The table summarizes the band gaps computed for 12 crystals that contain oxygen, using the HSE06 method as implemented in the unnamed code. The geometries used here were obtained from an earlier relaxation with r2SCAN. The mean atomic mass is not a calculated result but follows directly from the chemical formula.

```
crystal     structure  band gap (eV)  mean atomic mass (u)
Mg5ZnO6          Amm2            3.9                  23.6
ZrSiO4       I4_1/amd            6.4                  30.6
Sc2Si2O7       P2_1/m            6.6                  23.5
KLaNb2O6       P4/mmm            0.0                  46.0
Si3SnO8          Cmmm            5.5                  27.6
Sr2NiTeO6        Immm            3.9                  45.8
InGaZnO4          R3m            3.0                  44.8
Ba2Ti3PbO9      P-3m1            3.0                  51.3
ZrSn2Pb3O9       Cmmm            3.8                  72.9
GaIn3Cd2O8       R-3m            2.6                  54.8
BaHfSn2O7        Imma            3.8                  60.5
SrMgO2           Pnma            5.2                  36.0
```

Crystals with a higher mean atomic mass tend to show a smaller band gap. This tendency is not followed by ZrSn2Pb3O9 and KLaNb2O6. Although the mean atomic mass of ZrSn2Pb3O9 is higher (72.9 u against 46.0 u), its band gap of 3.8 eV is larger than the 0.0 eV of KLaNb2O6.

ZrSiO4 and Mg5ZnO6 do not follow the tendency either. With 30.6 u against 23.6 u, the mean atomic mass of ZrSiO4 is higher, but its band gap is larger (6.4 eV against 3.9 eV). Averaged over the 3 crystals that contain silicon, the band gap amounts to 6.2 eV. The average over the rest of the table is 3.2 eV.

It should be kept in mind that such calculations do not show whether every one of these crystals can be made. Some of them exist only on paper.